This file holds mean nearest-neighbour distance and surface energy for 11 films that contain ruthenium. The values come from SevenNet-0 calculations run in SevenNet.

```json
[
  {"crystal": "TiRuO4(010)", "crystal structure": "Cmmm", "film": "6.7 Å", "mean nearest-neighbour distance (Å)": 1.87, "surface energy (J/m²)": 0.49},
  {"crystal": "IrRuO4(010)", "crystal structure": "Cmmm", "film": "6.3 Å", "mean nearest-neighbour distance (Å)": 1.93, "surface energy (J/m²)": 0.95},
  {"crystal": "NbRuO4(100)", "crystal structure": "Cmmm", "film": "6.5 Å", "mean nearest-neighbour distance (Å)": 1.90, "surface energy (J/m²)": 1.00},
  {"crystal": "TaAlNiRu(110)", "crystal structure": "P4mm", "film": "10.7 Å", "mean nearest-neighbour distance (Å)": 2.53, "surface energy (J/m²)": 1.61},
  {"crystal": "NiRuSi2(010)", "crystal structure": "Pmn2_1", "film": "5.5 Å", "mean nearest-neighbour distance (Å)": 2.35, "surface energy (J/m²)": 1.88},
  {"crystal": "NiRu(101)", "crystal structure": "P4/mmm", "film": "6.4 Å", "mean nearest-neighbour distance (Å)": 2.54, "surface energy (J/m²)": 1.97},
  {"crystal": "Co3Ru(0001)", "crystal structure": "P6_3/mmc", "film": "6.0 Å", "mean nearest-neighbour distance (Å)": 2.50, "surface energy (J/m²)": 1.99},
  {"crystal": "ZrRu2(10-10)", "crystal structure": "P6_3/mmc", "film": "13.3 Å", "mean nearest-neighbour distance (Å)": 2.67, "surface energy (J/m²)": 2.02},
  {"crystal": "TaNb2Ru9(0001)", "crystal structure": "P-3m1", "film": "13.3 Å", "mean nearest-neighbour distance (Å)": 2.64, "surface energy (J/m²)": 2.06},
  {"crystal": "AlRu(110)", "crystal structure": "CsCl type", "film": "6.3 Å", "mean nearest-neighbour distance (Å)": 2.53, "surface energy (J/m²)": 2.41},
  {"crystal": "RuMo(11-20)", "crystal structure": "WC type", "film": "4.1 Å", "mean nearest-neighbour distance (Å)": 2.50, "surface energy (J/m²)": 2.61}
]
```

RuMo(11-20) has the highest surface energy in the table, 2.61 J/m². TiRuO4(010) has the lowest surface energy, 0.49 J/m². Sorting by mean nearest-neighbour distance roughly sorts by surface energy too. Crystals with a larger mean nearest-neighbour distance mostly have a higher surface energy.

One exception is NiRu(101). It has a larger mean nearest-neighbour distance than RuMo(11-20) (2.54 Å against 2.50 Å), but its surface energy is lower (1.97 J/m² against 2.61 J/m²). TaAlNiRu(110) and Co3Ru(0001) are another exception. TaAlNiRu(110) has the larger mean nearest-neighbour distance (2.53 Å against 2.50 Å), but its surface energy is lower: 1.61 J/m² against 1.99 J/m². Mean surface energy: 0.81 J/m² for the 3 crystals that contain oxygen, 2.07 J/m² for the others. A similar mean nearest-neighbour distance does not mean a similar surface energy. TaAlNiRu(110) and RuMo(11-20) have 2.53 Å and 2.50 Å, but 1.61 J/m² and 2.61 J/m².